The following table collects the work function and surface energy for 7 films with (110) faces that contain cadmium. Every entry comes from a calculation with PBEsol in the unnamed plane-wave code.

| crystal | crystal structure | film | work function (eV) | surface energy (J/m²) |
|---|---|---|---|---|
| ZnCdO2(110) | P4/mmm | 9.0 Å | 4.695 | 0.5 |
| CdSe(110) | rock salt | 9.9 Å | 4.917 | 0.6 |
| Cd2SeS(110) | P4/mmm | 8.3 Å | 5.083 | 0.3 |
| Li2CdAg(110) | F-43m | 9.1 Å | 3.833 | 0.9 |
| CdSiBi2(110) | I-42d | 9.2 Å | 4.203 | 0.4 |
| GdCd(110) | CsCl type | 21.0 Å | 3.478 | 1.0 |
| HfCd(110) | P4/nmm | 6.4 Å | 3.873 | 1.6 |

The largest work function in the table belongs to Cd2SeS(110) (5.083 eV). The smallest belongs to GdCd(110) (3.478 eV). Now compare work function with surface energy. On the whole, the crystals with a larger work function are the ones whose surface energy is lower. A departure from this is found for CdSe(110) and CdSiBi2(110). Although the work function of CdSe(110) is larger (4.917 eV versus 4.203 eV), its surface energy is higher (0.6 J/m² versus 0.4 J/m²).